I ran vdW-DF-C09 calculations in SIESTA for 7 crystals of space group P6/mmm. The table gives their mean nearest-neighbour distance, lattice parameter c and density. Mean atomic mass needs no calculation here. The formula alone gives it.

| crystal | mean atomic mass (u) | mean nearest-neighbour distance (Å) | c (Å) | density (g/cm³) |
|---|---|---|---|---|
| WO3 | 58 | 1.91 | 3.81 | 6.37 |
| AlB2 | 16 | 1.96 | 3.28 | 3.11 |
| LaCu5 | 76 | 2.57 | 4.05 | 8.34 |
| YGa2 | 76 | 2.66 | 4.01 | 6.20 |
| LaIr5 | 183 | 2.71 | 4.29 | 17.38 |
| LaPd5 | 112 | 2.73 | 4.42 | 10.36 |
| BaSi2 | 64 | 2.76 | 4.94 | 4.31 |

The lattice parameter c of BaSi2 is the largest here, 4.94 Å. The lattice parameter c of AlB2 is the smallest, 3.28 Å. Crystals with a larger lattice parameter c mostly have a larger mean nearest-neighbour distance as well. It is a tendency, not a strict rule. Compare WO3 with AlB2. WO3 has the larger lattice parameter c of the two, 3.81 Å against 3.28 Å. Its mean nearest-neighbour distance is still smaller, 1.91 Å against 1.96 Å.